# Table of formation energies: crystals that contain germanium

The formation energies below were calculated for 7 crystals that contain germanium with PBEsol, using GPAW. Unlike the other columns, mean atomic mass is taken from the formula rather than calculated.

| crystal | structure | formation energy (eV/atom) | mean atomic mass (u) |
|---|---|---|---|
| GeSnTe2 | Imma | -0.17 | 112 |
| BaCuGe3 | I4mm | -0.41 | 84 |
| Ni8Si7Ge | Cm | -0.55 | 46 |
| TiSiGe | P2_1/c | -0.59 | 50 |
| TiSiGe | Fdd2 | -0.57 | 50 |
| Ge3Se2S | I4/mmm | -0.26 | 68 |
| Ge4SnPb | I-4m2 | 0.13 | 103 |

Of all entries, Ge4SnPb has the highest formation energy (0.13 eV/atom) and TiSiGe (P2_1/c) the lowest (-0.59 eV/atom). As mean atomic mass rises, formation energy mostly rises too. Against this tendency, the mean atomic mass of TiSiGe (P2_1/c) exceeds that of Ni8Si7Ge (50 u against 46 u), while its formation energy is lower: -0.59 eV/atom against -0.55 eV/atom. For the 3 crystals that contain silicon, the mean formation energy comes to -0.57 eV/atom. The remaining crystals give -0.18 eV/atom.